Crystals that contain molybdenum: calculated maximum zone-centre phonon frequency without LO shift, density of states at the Fermi level and minimum optical phonon frequency

For 8 crystals that contain molybdenum, we calculated the maximum zone-centre phonon frequency without LO shift, density of states at the Fermi level and minimum optical phonon frequency using PBE as implemented in the unnamed plane-wave code, and the results are collected here.

```
crystal            max. phonon at Γ, no LO shift (cm⁻¹)  DOS at the Fermi level (states/eV per atom)  min. optical phonon at Γ (cm⁻¹)
NbNiMo2 (Heusler)                                   224                                          1.7                              100
Ta2InMo (Heusler)                                   189                                          1.6                               69
Ta2GaMo (Heusler)                                   202                                          1.4                               92
Rb2MoCl6 (Fm-3m)                                    318                                          1.0                               27
TaMo (Cmmm)                                         214                                          0.7                              168
IrMoO4 (Cmmm)                                       662                                          0.4                              117
WMoO4 (Cmmm)                                        698                                          0.3                              142
MoSiGe (I4mm)                                       349                                          0.1                              192
```

In this set, the density of states at the Fermi level spans 0.1 states/eV per atom (MoSiGe) to 1.7 states/eV per atom (NbNiMo2). Crystals with a higher density of states at the Fermi level tend to have a lower maximum zone-centre phonon frequency without LO shift. For NbNiMo2 and Ta2GaMo the pattern is reversed: NbNiMo2 leads in density of states at the Fermi level (1.7 states/eV per atom against 1.4 states/eV per atom), yet its maximum zone-centre phonon frequency without LO shift is higher (224 cm⁻¹ against 202 cm⁻¹).